The table below lists the density of states near the Fermi level and work function of 8 films with (110) faces, as calculated with PBE in GPAW.

| crystal | crystal structure | film | DOS within 0.2 eV of the Fermi level (states/eV per atom) | work function (eV) |
|---|---|---|---|---|
| Fe(110) | fcc | 9.9 Å | 1.33 | 3.9 |
| Na2SeO(110) | P4/mmm | 8.2 Å | 0.87 | 4.0 |
| Na3Y3Zn2InAg3(110) | – | 8 Å, Zn at the surface | 0.85 | 3.1 |
| TaW(110) | CsCl type | 9.2 Å | 0.85 | 4.7 |
| ZrMnInAu(110) | P4mm | 4.9 Å | 0.80 | 4.2 |
| TiZnNiCu(110) | P4mm | 8.6 Å | 0.76 | 4.2 |
| FeN(110) | – | 9 Å, Fe at the surface | 0.67 | 5.0 |
| CoSi(110) | CsCl type | 7.9 Å | 0.65 | 4.8 |

The highest density of states near the Fermi level in the table belongs to Fe(110), at 1.33 states/eV per atom, and the lowest to CoSi(110), at 0.65 states/eV per atom. On the whole, the work function is smaller where the density of states near the Fermi level is higher, though the tendency is not without exceptions. Compare Na2SeO(110) with Na3Y3Zn2InAg3(110). The density of states near the Fermi level of Na2SeO(110) is 0.87 states/eV per atom, that of Na3Y3Zn2InAg3(110) 0.85 states/eV per atom, and yet the work function of Na2SeO(110) (4.0 eV) is larger than that of Na3Y3Zn2InAg3(110) (3.1 eV).